**Computed Poisson's ratio and elastic constant C11 in crystals that contain indium**

The table below lists the Poisson's ratio and elastic constant C11 of 12 crystals that contain indium, all calculated with MACE-MPA-0+D3(BJ) in MACE.

| crystal | structure | Poisson's ratio | C11 (GPa) |
|---|---|---|---|
| Y2ScInN4 | R3m | 0.238 | 339.98 |
| In8Se7S | P3m1 | 0.269 | 67.77 |
| GaIn3Se3S | P3m1 | 0.272 | 76.54 |
| GaInTeSe | P-6m2 | 0.280 | 54.97 |
| AlInO3 | R-3 | 0.299 | 340.69 |
| Al5InP6 | P3m1 | 0.311 | 148.36 |
| In2TeSe | P6_3mc | 0.311 | 49.79 |
| GaInO3 | R-3 | 0.318 | 302.16 |
| MgZnIn4O8 | F-43m | 0.323 | 189.89 |
| InPO4 | I4_1/amd | 0.328 | 234.77 |
| AlInSe3 | R32 | 0.368 | 105.07 |
| Sc2GaInO6 | P-3m1 | 0.370 | 230.36 |

Within this table, the Poisson's ratio and the elastic constant C11 show no clear relation to each other. In terms of Poisson's ratio, the table spans from Y2ScInN4, at 0.238, up to Sc2GaInO6, at 0.370. The calculations leave open whether all of these crystals can be made. Several exist, so far, only on paper.